This table covers 12 crystals that contain silver. For each one it gives the degree of spin polarisation near the Fermi level, density of states near the Fermi level, Fermi velocity and net spin moment per atom. We calculated these with PBE, using CP2K 2026.2. The relaxation of the structures was done beforehand, with PBEsol.

| crystal | degree of spin polarisation (%) | DOS within 0.2 eV of the Fermi level (states/eV per atom) | mean Fermi velocity (×10⁵ m/s) | net moment per atom (μB) |
|---|---|---|---|---|
| NiAg (I4_1/amd) | 65 | 1.202 | 2.21 | 0.16 |
| Ni2AgAu (Pmm2) | 65 | 1.161 | 2.45 | 0.20 |
| NiAgO2 (R-3m) | 86 | 0.486 | 2.33 | 0.24 |
| Ti2ZnAg (P4/mmm) | 14 | 0.983 | 3.46 | 0.33 |
| CoAg2Sn (Heusler) | 76 | 1.228 | 2.42 | 0.40 |
| CoCu2Ag (R3m) | 52 | 0.612 | 4.59 | 0.44 |
| CoCuAg (P3m1) | 62 | 0.766 | 4.06 | 0.55 |
| MnAgO2 (R-3m) | 49 | 0.505 | 2.80 | 0.59 |
| CoAg (WC type) | 67 | 0.873 | 3.80 | 0.87 |
| MnAlAgPt (F-43m) | 24 | 0.426 | 6.88 | 0.99 |
| MnGaAgPt (F-43m) | 22 | 0.426 | 6.91 | 1.00 |
| MnNiAgGe (F-43m) | 1 | 0.445 | 4.85 | 1.03 |

In the table, the net spin moment per atom ranges from 0.16 μB for NiAg to 1.03 μB for MnNiAgGe. So MnNiAgGe has the largest net spin moment per atom and NiAg the smallest net spin moment per atom. There is a trend in the table. Crystals with a larger net spin moment per atom tend to have a higher Fermi velocity. The trend does not hold for MnAgO2 and CoCu2Ag. MnAgO2 has a net spin moment per atom of 0.59 μB and CoCu2Ag one of 0.44 μB. Still, the Fermi velocity of MnAgO2 is lower: 2.80 ×10⁵ m/s against 4.59 ×10⁵ m/s. Of the crystals in the table, 4 contain manganese. On average, their net spin moment per atom is 0.90 μB. For the remaining ones it is 0.40 μB.